The band gap, shear modulus and bulk modulus of the 12 crystals that contain germanium in the following table are calculated values, obtained with PBEsol as implemented in VASP. The column of mean atomic masses is taken from the formulas and does not come from the calculations. The calculations do not establish that each of these crystals can be made, and some of them have so far existed only on paper.

| crystal | structure | band gap (eV) | mean atomic mass (u) | shear modulus (GPa) | bulk modulus (GPa) |
|---|---|---|---|---|---|
| GeO2 | Cc | 3.5 | 35 | 12.1 | 25 |
| Si4GePbN8 | F-43m | 1.9 | 36 | 159.3 | 247 |
| Ti2Pt2SiGe | P-4m2 | 0.9 | 98 | 69.2 | 174 |
| HfPdGe | half-Heusler | 0.6 | 119 | 60.0 | 151 |
| V4Co4Si3Ge | P-43m | 0.5 | 50 | 108.1 | 206 |
| LiAgGe | P6_3/mmc | 0.0 | 62 | 21.8 | 69 |
| NiPtGe | P4/nmm | 0.0 | 109 | 40.8 | 210 |
| MoGe | WC type | 0.0 | 84 | 97.8 | 196 |
| Ge4TeSe2S | P4/mmm | 0.0 | 76 | 34.1 | 64 |
| LiCu2Ge | Heusler | 0.0 | 52 | 46.0 | 105 |
| GePb2C | P-4m2 | 0.0 | 125 | 12.4 | 57 |
| Si4GeSn3 | P-43m | 0.0 | 68 | 40.7 | 65 |

There is a general tendency for the shear modulus to be higher in crystals whose bulk modulus is higher. The tendency does not hold for every pair. NiPtGe has the higher bulk modulus (210 GPa against 174 GPa for Ti2Pt2SiGe), yet its shear modulus of 40.8 GPa is lower than that of Ti2Pt2SiGe, at 69.2 GPa. Taken separately, the 4 crystals that contain silicon average 94.3 GPa in shear modulus, and the rest average 40.6 GPa.